Below are distance to the site's neighbours and density of states near the Fermi level of 15 point defects in crystals that contain sulfur. We calculated them with GPAW 26.7.0 at the PBE level.

```
crystal    crystal structure                                         defect  mean distance to neighbours (Å)  DOS within 0.4 eV of the Fermi level (states/eV per atom)
Cd3Se2S                P-3m1                     Al-doped, cell of 24 atoms                            2.680                                                       0.08
ReWMo2S8                   –                                  25% Nb, sheet                            2.453                                                       0.13
HfTeS2                     –                                12.5% Bi, sheet                            2.998                                                       0.17
TaWS4                      –                                12.5% Cl, sheet                            2.515                                                       0.27
Cu2SeS                  P3m1                                       16.7% Sb                            2.615                                                       0.35
MnGa2S4                    –              Fe-doped, sheet, cell of 28 atoms                            2.286                                                       0.39
TaS2                       –                                  25% In, sheet                            2.601                                                       0.39
Cu3SbS4                I-42m                                       16.7% Zn                            2.373                                                       0.39
Pd2Te2SeS                 Pm                      I-doped, cell of 24 atoms                            2.795                                                       0.46
In2FeS4               spinel                                         25% Co                            2.379                                                       0.50
NbWSe2S2                   –                                  25% As, sheet                            2.618                                                       0.54
MnS                rock salt                     As-doped, cell of 32 atoms                            2.572                                                       0.54
Ni3Sn2S2                R-3m                                          25% P                            2.193                                                       0.55
TeS3                   Im-3m                      I-doped, cell of 32 atoms                            2.964                                                       0.62
ZnCuS2                  P3m1  25% P, +2% biaxial strain in the (0001) plane                            2.363                                                       0.67
```

We see no clear pattern between distance to the site's neighbours and density of states near the Fermi level in this set. Cu3SbS4 with 16.7% Zn and ZnCuS2 with 25% P have nearly the same distance to the site's neighbours, 2.373 Å and 2.363 Å. Their density of states near the Fermi level differs clearly: 0.39 states/eV per atom against 0.67 states/eV per atom.